Using PBEsol in VASP, density and volume per atom were calculated for 8 crystals that contain silicon, and the table gives the results. Only the formula is needed for the mean atomic mass, so this column is not a calculated result.

```
crystal              mean atomic mass (u)  density (g/cm³)  volume per atom (Å³)
TiSi2O6 (P-3m1)                     22.23             4.43                 8.340
TiSi8SnC10 (R3m)                    25.57             3.82                11.122
Ca2SiGeN4 (I-4)                     29.61             3.95                12.452
ZrSiGe2O8 (Pm)                      32.71             5.52                 9.844
CoNi3Si8 (C2/m)                     38.31             4.97                12.792
Hf3Si6Ge3N16 (P1)                   40.93             5.53                12.295
ZrCo6Si2Ge4 (P-6m2)                 60.89             8.15                12.401
Mo5Si3 (I4/mcm)                     70.50             8.34                14.037
```

In most cases, the mean atomic mass is higher where the volume per atom is larger. Ca2SiGeN4 runs against this: its volume per atom is larger than that of Hf3Si6Ge3N16 (12.452 Å³ against 12.295 Å³), yet its mean atomic mass, 29.61 u, is lower than the 40.93 u of Hf3Si6Ge3N16.

The same kind of exception occurs for CoNi3Si8 against ZrCo6Si2Ge4. With 12.792 Å³, CoNi3Si8 has the larger volume per atom of the two (12.401 Å³ for ZrCo6Si2Ge4), while its mean atomic mass of 38.31 u is lower than the 60.89 u of ZrCo6Si2Ge4. Looking at the volume per atom alone, the range runs from 8.340 Å³ for TiSi2O6 to 14.037 Å³ for Mo5Si3.

Whether every crystal here can actually be made is not shown by these calculations. Some are known only on paper.